### Ionisation energy and band gap of films with (001) faces

Listed here are the ionisation energy and band gap of 15 films with (001) faces. All values were obtained from PBE+D3(BJ) calculations run in VASP. All structures were relaxed with PBE before these calculations were carried out.

| crystal | crystal structure | film | ionisation energy (eV) | band gap (eV) |
|---|---|---|---|---|
| GeSnO4(001) | P2/c | 5.1 Å | 8.5 | 2.645 |
| SiO2(001) | rutile | 8.1 Å | 6.8 | 2.405 |
| AlInO3(001) | C2/m | 17.6 Å | 6.3 | 0.956 |
| LiAlO2(001) | P4_12_12 | 7.9 Å | 6.3 | 3.757 |
| CsI3(001) | Pnma | 15.7 Å | 6.1 | 1.936 |
| MgSiO3(001) | C2/m | 11.1 Å | 6.1 | 2.553 |
| KF(001) | rock salt | 10.8 Å | 6.0 | 5.147 |
| LiInO2(001) | I4_1/amd | 4.8 Å | 5.3 | 0.634 |
| CsGaS2(001) | C2/c | 16.6 Å | 5.2 | 2.659 |
| ZnO(001) | rock salt | 10.8 Å | 5.2 | 0.664 |
| BaMgAg2O4(001) | – | 9 Å, Mg at the surface | 5.1 | 0.553 |
| CdAs(001) | Pbca | 12.2 Å | 4.5 | 0.369 |
| CdSb(001) | Pbca | 13.1 Å | 4.4 | 0.438 |
| BaAgO2(001) | – | 9 Å, Ba at the surface | 4.2 | 0.873 |
| SrCaGe(001) | Pnma | 18.4 Å | 2.5 | 0.150 |

The smallest band gap is obtained for SrCaGe(001) (0.150 eV) and the largest band gap for KF(001) (5.147 eV). Where a crystal has a higher ionisation energy than another, its band gap is in most cases larger as well. An exception is found for SiO2(001) and KF(001): SiO2(001) has the higher ionisation energy of the two (6.8 eV against 6.0 eV), yet its band gap is smaller (2.405 eV against 5.147 eV). This is also observed for AlInO3(001) and CsGaS2(001). Here, AlInO3(001) is found to have the higher ionisation energy of the two (6.3 eV, against 5.2 eV for CsGaS2(001)), but a band gap of 0.956 eV, which is smaller than the 2.659 eV of CsGaS2(001). LiInO2(001) and CsGaS2(001) have almost the same ionisation energy (5.3 eV and 5.2 eV), but clearly differ in band gap (0.634 eV and 2.659 eV).